**Calculated densities of crystals of two elements**

The table below contains 15 crystals of two elements, together with their densities as calculated in VASP with PBEsol. The mean atomic mass follows from the chemical formula alone and is not a result of the calculations.

| crystal | density (g/cm³) | mean atomic mass (u) |
|---|---|---|
| LaH3 (Fm-3m) | 5.7 | 35.48 |
| ZrGe2 (P6/mmm) | 7.1 | 78.83 |
| PtPb (NiAs type) | 15.1 | 201.14 |
| SnH2 (fluorite) | 5.5 | 40.24 |
| NbAs (CsCl type) | 8.7 | 83.91 |
| SiO2 (P6_422) | 2.4 | 20.03 |
| AlFe (CsCl type) | 6.0 | 41.41 |
| Zr3Cd (Cu3Au type) | 7.6 | 96.52 |
| W2C (CdI2 type) | 17.0 | 126.56 |
| TiAl (WC type) | 3.8 | 37.42 |
| In2Sb (P6_3/mmc) | 7.4 | 117.13 |
| MoTe2 (fluorite) | 8.3 | 117.05 |
| La3Mg (Cu3Au type) | 5.8 | 110.26 |
| AlCo (rock salt) | 5.4 | 42.96 |
| PdRh (R-3m) | 12.4 | 104.66 |

The density ranges from 2.4 g/cm³ for SiO2 to 17.0 g/cm³ for W2C. In most cases, the crystals with a higher density are also those with a higher mean atomic mass.

The tendency does not hold for every pair. For NbAs, the density is higher than for In2Sb (8.7 g/cm³ and 7.4 g/cm³), but the mean atomic mass is lower (83.91 u and 117.13 u). That In2Sb is less dense than NbAs while having heavier atoms is explained by the space they take up: the volume per atom is 26.3 Å³ for In2Sb and 16.1 Å³ for NbAs. For LaH3 and La3Mg, the density is nearly equal (5.7 g/cm³ and 5.8 g/cm³), while the mean atomic mass differs markedly (35.48 u and 110.26 u). Averaged over the 3 crystals that contain aluminium, the density is 5.1 g/cm³. For the remaining crystals the mean is 8.6 g/cm³.